### Calculated elastic constant C11 and elastic constant C33 of crystals that contain iron

I calculated the elastic constant C11 and elastic constant C33 of 11 crystals that contain iron with SevenNet-l3i5, using SevenNet 0.13.0, and put the results in the table below.

| crystal | structure | C11 (GPa) | C33 (GPa) |
|---|---|---|---|
| FeCoNi3Pt3 | P-4m2 | 355.22 | 300.19 |
| Fe6CoPt | P4/mmm | 338.48 | 275.72 |
| MnFeNi9Pt | P4mm | 262.14 | 263.92 |
| TiFeNi3Pd3 | P-4m2 | 231.63 | 249.96 |
| Fe3Co2Ni | P-3m1 | 224.61 | 266.64 |
| Fe2RuBiO6 | R3 | 208.10 | 163.71 |
| SrCaFe2O6 | P4/mmm | 201.24 | 201.38 |
| GaFe6Sn | P-6m2 | 189.77 | 216.23 |
| FeCoNi3Pd3 | P-4m2 | 182.90 | 168.88 |
| FeNiRu2Si8 | R3m | 158.04 | 235.40 |
| FePb2 | I4/mcm | 95.51 | 114.06 |

Of all the entries, FeCoNi3Pt3 comes out with the highest elastic constant C33 (300.19 GPa), while the lowest elastic constant C33 belongs to FePb2 (114.06 GPa). As a rough trend, the entries with a higher elastic constant C33 also have a higher elastic constant C11. One case that doesn't fit is FeNiRu2Si8 compared with Fe2RuBiO6. The elastic constant C33 of FeNiRu2Si8 is 235.40 GPa and that of Fe2RuBiO6 is 163.71 GPa, but the elastic constant C11 of FeNiRu2Si8 (158.04 GPa) is lower than the 208.10 GPa of Fe2RuBiO6. I get a mean elastic constant C33 of 279.94 GPa for the 3 crystals that contain platinum and 202.03 GPa for all others.

Keep in mind that these calculations say nothing about whether every crystal here can be made. Some are only hypothetical.